**Calculated band gaps for crystals that contain cadmium**

Here we look at 8 crystals that contain cadmium. The table shows their band gaps. We calculated these values with WC, using Quantum ESPRESSO 7.5. The structures used here were not relaxed with the same method. They were relaxed beforehand with PBE. The average atomic mass is given for reference. It follows from the formula of each crystal.

| crystal | structure | mean atomic mass (u) | band gap (eV) |
|---|---|---|---|
| TiCdCu2Te4 | I-42m | 100 | 0.260 |
| CdGeSbN | P3m1 | 80 | 0.000 |
| TiBeCdPb2 | P4/nmm | 117 | 0.000 |
| CdAl2O4 | spinel | 33 | 2.514 |
| Mg2Zn3CdO6 | P31m | 38 | 1.105 |
| TiCdSbN | P3m1 | 74 | 0.377 |
| Cd3Br2Cl2F2 | Fmmm | 67 | 1.953 |
| MgCd2Te3 | P3m1 | 105 | 0.907 |

- Now split the table into two groups. 3 crystals contain titanium. Their mean band gap is 0.212 eV. The remaining crystals have a mean band gap of 1.296 eV.
- Now compare the band gap with the mean atomic mass. Crystals with a larger band gap mostly have a lower mean atomic mass. This is a tendency, not a strict rule.
- Not every crystal follows this trend. Compare MgCd2Te3 with CdGeSbN. MgCd2Te3 has the larger band gap of the two, 0.907 eV against 0.000 eV. Yet its mean atomic mass is higher, 105 u against 80 u.

Keep one limit in mind. These calculations do not show whether all of these crystals can be made. Some are known only on paper.